# Electron affinity and minimum direct gap computed for films with (11-20) faces

The table lists the electron affinity and minimum direct gap of 9 films with (11-20) faces. All values were calculated with vdW-DF-cx in VASP 6.6.1. The atomic positions and cell shapes had been optimised with r2SCAN in advance.

| crystal | crystal structure | film | electron affinity (eV) | minimum direct gap (eV) |
|---|---|---|---|---|
| SrBi2O6(11-20) | P-31m | 11.1 Å | 6.1 | 0.9 |
| Cd2SeS(11-20) | P3m1 | 8.4 Å | 4.4 | 1.7 |
| ZnHgTeSe(11-20) | P3m1 | 6.5 Å | 4.3 | 1.3 |
| InP(11-20) | wurtzite | 10.4 Å | 4.1 | 1.2 |
| Al3Ga2Sb5(11-20) | R3m | 8.7 Å | 4.1 | 1.1 |
| InBiTe2(11-20) | R-3m | 4.5 Å | 4.0 | 0.7 |
| LiNbO3(11-20) | R3c | 10.3 Å | 3.9 | 3.1 |
| LiBC(11-20) | P6_3/mmc | 4.1 Å | 3.7 | 0.7 |
| AlBSbN(11-20) | P3m1 | 3.4 Å | 3.3 | 1.7 |

Knowing the minimum direct gap of a crystal in this table says little about its electron affinity.